## Selenium vacancies in crystals that contain selenium, with calculated maximum shift of a host atom, defect formation energy and outward shift of the neighbours

For 11 selenium vacancies in crystals that contain selenium we calculated the maximum shift of a host atom, defect formation energy and outward shift of the neighbours with PBE, using CP2K, and collected the results in the table below.

```
crystal    crystal structure                                                                defect  max. shift of a host atom (Å)  defect formation energy (eV)  mean outward shift of neighbours (Å)
ZrHfSe4                I-4m2                  Se vacancy (next to 1 Hf and 2 Zr), cell of 29 atoms                            0.4                          2.28                                 0.364
LaSe               rock salt                                          Se vacancy, cell of 31 atoms                            0.0                          4.28                                 0.019
YHSe                   P-6m2                                          Se vacancy, cell of 23 atoms                            0.1                          4.13                                -0.043
Pt2TeSe3                   –                     Se vacancy (site 1 of 3), sheet, cell of 23 atoms                            0.3                          2.20                                -0.092
BiSbTe2Se                  –           Se vacancy (next to 2 Bi and 4 Sb), sheet, cell of 19 atoms                            0.2                          1.82                                -0.095
KPt2Se3                 R-3m                                          Se vacancy, cell of 23 atoms                            0.5                          2.63                                -0.160
B2SeC                    R3m                                          Se vacancy, cell of 27 atoms                            0.3                          0.44                                -0.230
Zn4SeS3                 P3m1                                          Se vacancy, cell of 31 atoms                            0.5                          3.29                                -0.237
Zn2SeS                  P3m1  Se vacancy, −3% biaxial strain in the (0001) plane, cell of 35 atoms                            0.6                          2.40                                -0.272
Cd5TeSe4                 R3m                            Se vacancy (site 4 of 4), cell of 29 atoms                            0.9                          2.62                                -0.276
ZnHg2SeS2               P3m1                                          Se vacancy, cell of 23 atoms                            0.6                          1.25                                -0.334
```

The outward shift of the neighbours and the maximum shift of a host atom mostly move in opposite directions: a larger outward shift of the neighbours usually comes with a smaller maximum shift of a host atom. The Se vacancy in ZrHfSe4 and the Se vacancy in BiSbTe2Se go against this tendency. The Se vacancy in ZrHfSe4 has the larger outward shift of the neighbours of the two (0.364 Å against -0.095 Å), yet its maximum shift of a host atom (0.4 Å) is larger than that of the Se vacancy in BiSbTe2Se (0.2 Å). The maximum shift of a host atom ranges from 0.0 Å for the Se vacancy in LaSe to 0.9 Å for the Se vacancy in Cd5TeSe4. All defects are neutral, and their energies refer to atoms exchanged with the pure elements.